The table lists 17 crystals that contain strontium with their longitudinal speed of sound and shear modulus. All values were calculated with PET-OMat-S in UPET 0.3.1.

| crystal | longitudinal speed of sound (km/s) | shear modulus (GPa) |
|---|---|---|
| Sr2NbAlO6 (P4/mmm) | 7.63 | 105.2 |
| SrCaTi2O6 (Fm-3m) | 8.38 | 104.7 |
| BaSrZr2O6 (Fm-3m) | 6.94 | 90.7 |
| SrTiNi2P2 (R3m) | 5.49 | 42.7 |
| SrPdPt (Imma) | 3.75 | 38.9 |
| SrMn2O4 (I4_1/a) | 5.67 | 38.4 |
| SrTiGa4 (P6/mmm) | 4.27 | 31.9 |
| SrAuH3 (cubic perovskite) | 3.69 | 23.5 |
| Ba2Sr2TeSe3 (P4/mmm) | 3.73 | 21.9 |
| SrLaBi (I4/mmm) | 2.95 | 19.8 |
| Sr3Ru2S7 (C2/m) | 4.49 | 19.5 |
| SrCoF6 (R-3m) | 4.10 | 15.5 |
| SrLiAlIn2P4 (P-42m) | 4.49 | 14.8 |
| Sr7CaIn2Bi2 (Fmm2) | 2.84 | 10.7 |
| NaSrInHg (P4/mmm) | 2.33 | 7.3 |
| Sr7Mg (P-6m2) | 2.64 | 4.8 |
| SrCaAsI (Pmm2) | 2.82 | 3.4 |

Among these crystals, the longitudinal speed of sound of SrCaTi2O6 is highest, namely 8.38 km/s. That of NaSrInHg is lowest, namely 2.33 km/s. Crystals with a higher longitudinal speed of sound tend to have a higher shear modulus as well. The rule is not strict. SrLiAlIn2P4 is an exception. Its longitudinal speed of sound is higher than that of SrAuH3 (4.49 km/s against 3.69 km/s). Yet its shear modulus, 14.8 GPa, is lower than that of SrAuH3, 23.5 GPa. We may divide the table into two groups. The 4 crystals that contain oxygen have a mean longitudinal speed of sound of 7.16 km/s. The others have one of 3.66 km/s.